Elastic constant C33, Young's modulus and mean nearest-neighbour distance for crystals of space group R-3m

Listed below are 14 crystals of space group R-3m. For each, the elastic constant C33, Young's modulus and mean nearest-neighbour distance were calculated with MEAM, using LAMMPS.

```
crystal   C33 (GPa)  Young's modulus (GPa)  mean nearest-neighbour distance (Å)
Fe5Ni        180.21                     73                               2.3592
Fe4CoNi2     352.93                    168                               2.4622
CoNi3        364.47                    242                               2.4902
Fe2CoNi2     313.91                    187                               2.5004
Ni4Pd        323.02                    207                               2.5085
AlNi         217.82                    162                               2.5318
CoCu3        264.13                    155                               2.5353
Cu4Pt        219.21                    141                               2.5619
Al4Co        125.63                    108                               2.5843
Ni3Pd4       291.48                    166                               2.5953
CuAg         237.30                    121                               2.6843
MgAl7        114.68                     74                               2.8551
MgAl          89.40                     61                               3.0078
Li            30.96                     14                               3.1081
```

Crystals with a higher Young's modulus mostly have a higher elastic constant C33 as well. This is a tendency, and exceptions occur. AlNi and CuAg go against this tendency. AlNi has the higher Young's modulus of the two (162 GPa against 121 GPa). Yet its elastic constant C33 is lower (217.82 GPa against 237.30 GPa). The Young's modulus ranges from 14 GPa for Li to 242 GPa for CoNi3.